# Crystals with the Heusler structure that contain silicon: density and shear modulus

Using the unnamed code with PBEsol, we computed the density and shear modulus of 8 crystals with the Heusler structure that contain silicon. The table summarizes the results.

| crystal | density (g/cm³) | shear modulus (GPa) |
|---|---|---|
| ZnNi2Si | 7.894 | 50 |
| MnFe2Si | 7.691 | 75 |
| Ru2SiGe | 9.745 | 100 |
| MnCo2Si | 7.762 | 120 |
| LiCo2Si | 6.446 | 127 |
| AlFe2Si | 6.483 | 136 |
| LiIr2Si | 14.611 | 139 |
| VMn2Si | 7.145 | 141 |

In this set, the shear modulus is highest for VMn2Si (141 GPa) and lowest for ZnNi2Si (50 GPa). No clear link between shear modulus and density appears in these data. For LiIr2Si and VMn2Si, the shear modulus barely differs (139 GPa, 141 GPa), while the density does (14.611 g/cm³, 7.145 g/cm³).